Density and lattice parameter a computed for a set of crystals of space group R-3m that contain bismuth

For 8 crystals of space group R-3m that contain bismuth, the density and lattice parameter a were calculated with revPBE+D3(BJ) in CP2K 2026.2 and are given in the table. The mean atomic mass is fixed by the formula of each crystal.

| crystal | density (g/cm³) | mean atomic mass (u) | a (Å) |
|---|---|---|---|
| AgBiSe2 | 8.3 | 118.70 | 4.136 |
| CuBiSe2 | 8.4 | 107.62 | 3.975 |
| Bi | 10.3 | 208.98 | 4.515 |
| Bi2Te3 | 8.1 | 160.15 | 4.363 |
| Bi2Se3 | 7.9 | 130.97 | 4.128 |
| AuBiSe2 | 10.1 | 140.97 | 4.136 |
| BiSbTe3 | 7.4 | 142.71 | 4.315 |
| Al2BiP | 6.2 | 73.48 | 3.643 |

Bi has the largest lattice parameter a in the set, 4.515 Å, while Al2BiP has the smallest lattice parameter a, 3.643 Å. The mean atomic mass and the lattice parameter a tend to rise together across the table. Bi2Se3 has a higher mean atomic mass than AgBiSe2, 130.97 u against 118.70 u. Its lattice parameter a is nevertheless smaller, 4.128 Å against 4.136 Å.